### Table of density of states near the Fermi level and Fermi velocity for crystals of space group P4/mmm

Calculations with PBEsol in FLEUR MaX-R8.1 gave the density of states near the Fermi level and Fermi velocity of 11 crystals of space group P4/mmm, which the table reports. All calculations start from structures relaxed earlier with PBE. The mean atomic mass is taken from the formula, not calculated.

```
crystal	mean atomic mass (u)	DOS within 0.2 eV of the Fermi level (states/eV per atom)	mean Fermi velocity (×10⁵ m/s)
TaMoC2	75.23	0.467	6.8
MnCdTe2	105.64	0.304	5.7
ZrCrN2	42.81	0.371	5.5
TaVC2	63.98	0.506	5.2
NbVC2	41.97	0.522	5.0
ZrTiC2	40.78	0.160	5.0
FePd	81.13	0.705	4.6
ZrAlC2	35.56	0.610	4.4
Hf2CuPt	153.90	0.768	3.5
PdPt	150.75	1.887	3.3
La2GaCu	102.77	0.951	3.1
```

The Fermi velocity is highest for TaMoC2, at 6.8 ×10⁵ m/s, and lowest for La2GaCu, at 3.1 ×10⁵ m/s. As a tendency, the crystals with the higher Fermi velocities have the lower densities of states near the Fermi level. TaMoC2 and ZrTiC2 depart from this tendency. The Fermi velocity of TaMoC2 is higher (6.8 ×10⁵ m/s against 5.0 ×10⁵ m/s), but its density of states near the Fermi level is higher (0.467 states/eV per atom against 0.160 states/eV per atom).